# Density, lattice parameter a and formation energy calculated for crystals with the Heusler structure

The following table contains density, lattice parameter a and formation energy for 13 crystals with the Heusler structure. The values were calculated with MACE at the MACE-MPA-0 level. No calculation is required for the mean atomic mass, which is determined by the formula.

| crystal | density (g/cm³) | a (Å) | formation energy (eV/atom) | mean atomic mass (u) |
|---|---|---|---|---|
| Al2CoIr | 9.9 | 5.899 | -0.7792 | 76.3 |
| Al2CoPt | 9.7 | 5.942 | -0.7582 | 77.0 |
| MnRh2Sn | 10.1 | 6.302 | -0.4718 | 94.9 |
| MnAlCo2 | 7.1 | 5.721 | -0.3832 | 49.9 |
| AlCu2Pt | 10.7 | 6.004 | -0.3502 | 87.3 |
| TaMn2Al | 9.7 | 6.006 | -0.3408 | 79.5 |
| TiFe2Sn | 8.4 | 6.038 | -0.2463 | 69.6 |
| FeCo2Ge | 8.7 | 5.734 | -0.1628 | 61.6 |
| AlCu2Ag | 7.7 | 6.091 | -0.0643 | 65.5 |
| InNi2Ge | 8.7 | 6.147 | -0.0290 | 76.2 |
| Co2RuSi | 8.6 | 5.757 | -0.0047 | 61.8 |
| NiAg2Sn | 9.5 | 6.508 | 0.1587 | 98.3 |
| CoAg2Sn | 9.4 | 6.533 | 0.3395 | 98.3 |

Crystals with a higher mean atomic mass tend to have a higher density as well. An exception is formed by CoAg2Sn and Al2CoIr: the mean atomic mass of CoAg2Sn (98.3 u) is higher than that of Al2CoIr (76.3 u), yet its density (9.4 g/cm³) is lower than that of Al2CoIr (9.9 g/cm³). That CoAg2Sn is less dense than Al2CoIr in spite of its heavier atoms is due to the space those atoms occupy. The volume per atom is 17.42 Å³, compared with 12.83 Å³ for Al2CoIr, and since density is the mean atomic mass divided by the volume per atom, this is sufficient to make CoAg2Sn the less dense crystal. For TiFe2Sn relative to FeCo2Ge, too, the tendency is not observed. With 69.6 u against 61.6 u, the mean atomic mass of TiFe2Sn is higher, whereas its density of 8.4 g/cm³ is lower than the value of 8.7 g/cm³ found for FeCo2Ge. Heavier atoms are found in TiFe2Sn than in FeCo2Ge, yet TiFe2Sn has the lower density. The reason lies in the volume per atom, which is 13.76 Å³ for TiFe2Sn and 11.78 Å³ for FeCo2Ge. As density equals mean atomic mass over volume per atom, the larger volume of TiFe2Sn decides the comparison. Among the crystals listed, AlCu2Pt has the highest density, at 10.7 g/cm³, and MnAlCo2 the lowest, at 7.1 g/cm³.